Electron affinity, ionisation energy and band gap of films that contain tellurium

Each row of the table is one of 8 films that contain tellurium, and the columns give the electron affinity, ionisation energy and band gap. These values were obtained by calculation with RPBE in SIESTA. The geometry of each crystal comes from an earlier relaxation with PBE, a separate method.

```
crystal,crystal structure,film,electron affinity (eV),ionisation energy (eV),band gap (eV)
Mg2Cd2TeSe3(11-20),P3m1,8.8 Å,3.650,5.8,2.15
Ag2Te(001),P2_1/c,7.7 Å,3.612,4.3,0.64
GaCuTeSe(010),Cc,12.5 Å,3.742,4.7,0.99
Mg2ZnHgTe4(11-20),R3m,9.1 Å,3.485,5.4,1.88
La2ZnP2Te(11-20),P-6m2,4.6 Å,3.297,4.6,1.29
CdPbTe2(11-20),R-3m,4.5 Å,3.573,4.7,1.17
TlBiTe2(10-10),R-3m,6.6 Å,4.045,4.2,0.15
Mg2Zn2HgTe5(11-20),R3m,4.5 Å,2.995,5.5,2.51
```

There is a tendency here, though not a strict law. A larger band gap generally goes with a higher ionisation energy. Not every pair follows this rule. La2ZnP2Te(11-20) has a larger band gap than GaCuTeSe(010) (1.29 eV against 0.99 eV), yet its ionisation energy is lower: 4.6 eV against 4.7 eV.